**Computed band gap and effective electron mass: crystals that contain gold**

VASP 6.6.1 calculations with r2SCAN give the band gap and effective electron mass listed here for 16 crystals that contain gold. All geometries come from an earlier relaxation with PBEsol.

| crystal | band gap (eV) | electron mass (mₑ) |
|---|---|---|
| CsRbAu2Te2 (Pmm2) | 1.264 | 0.438 |
| K4AgAuP2 (Cm) | 1.274 | 0.318 |
| AgAuRe2O8 (I-4) | 1.379 | 0.899 |
| In2AuCl3 (P-3m1) | 1.333 | 0.317 |
| Li2AuAsO4 (P-42m) | 0.596 | 0.378 |
| In2Au2S3O3 (C2) | 0.698 | 0.513 |
| Cs2Au2I5Cl (I4mm) | 0.449 | 0.159 |
| K5NaAu2O2 (I4/mmm) | 0.900 | 0.379 |
| CsAuI2Cl (I4/mmm) | 0.492 | 0.144 |
| KNa4AuSb2 (R-3m) | 0.652 | 0.533 |
| YAuTe2 (P3m1) | 0.363 | 0.057 |
| Cs4Au6S5 (P31m) | 2.575 | 0.668 |
| Au2SeC2SN2 (Pm) | 2.011 | 1.132 |
| AlAuTeS (I2_12_12_1) | 0.699 | 0.132 |
| Zn3AuSbO6 (R-3c) | 0.374 | 0.301 |
| KNa5Au2O2 (I4/mmm) | 1.203 | 0.298 |

Au2SeC2SN2 has the largest effective electron mass in the table, 1.132 mₑ, and YAuTe2 the smallest, 0.057 mₑ. The band gap and the effective electron mass tend to rise together: a larger band gap mostly comes with a larger effective electron mass. In2AuCl3 does not fit this trend. Its band gap is larger than that of KNa4AuSb2 (1.333 eV against 0.652 eV), yet its effective electron mass is smaller (0.317 mₑ against 0.533 mₑ). A further exception: K4AgAuP2 has a larger band gap than In2Au2S3O3, 1.274 eV against 0.698 eV, but its effective electron mass is smaller, 0.318 mₑ against 0.513 mₑ. Mean effective electron mass: 0.611 mₑ for the 4 crystals that contain sulfur, 0.352 mₑ for the rest.